The table holds calculated band gaps of 12 crystals that contain nitrogen. Method: revPBE. Program: GPAW 26.7.0. Before these calculations, the structures had been relaxed with PBE. The column for mean atomic mass is not a result of the calculations. It is taken from the formula.

```
crystal	mean atomic mass (u)	band gap (eV)
Hf2CrN3 (P-3m1)	75.2	0.000
HfNb2CN2 (P-3m1)	67.4	0.000
Ga4BiN3 (P-4m2)	66.2	0.000
Ga4AsN3 (Cm)	49.5	0.000
AlGaIn2N4 (Cm)	47.8	0.773
Nb3AlN4 (Pm-3m)	45.2	0.000
ScAlIn2N4 (Cmmm)	44.7	0.834
InAlN2 (I4_1/amd)	42.5	1.440
Sc2InN3 (C2/m)	41.1	1.060
ScAlInN3 (P3m1)	38.1	1.682
Ge2N2O (Cmc2_1)	37.9	2.684
Si3N4 (P31c)	20.0	4.717
```

A higher mean atomic mass mostly goes with a smaller band gap. Compare AlGaIn2N4 and Nb3AlN4. For AlGaIn2N4, the mean atomic mass is 47.8 u, for Nb3AlN4 it is 45.2 u. So the mean atomic mass of AlGaIn2N4 is higher. But the band gap of AlGaIn2N4, 0.773 eV, is larger than that of Nb3AlN4, 0.000 eV.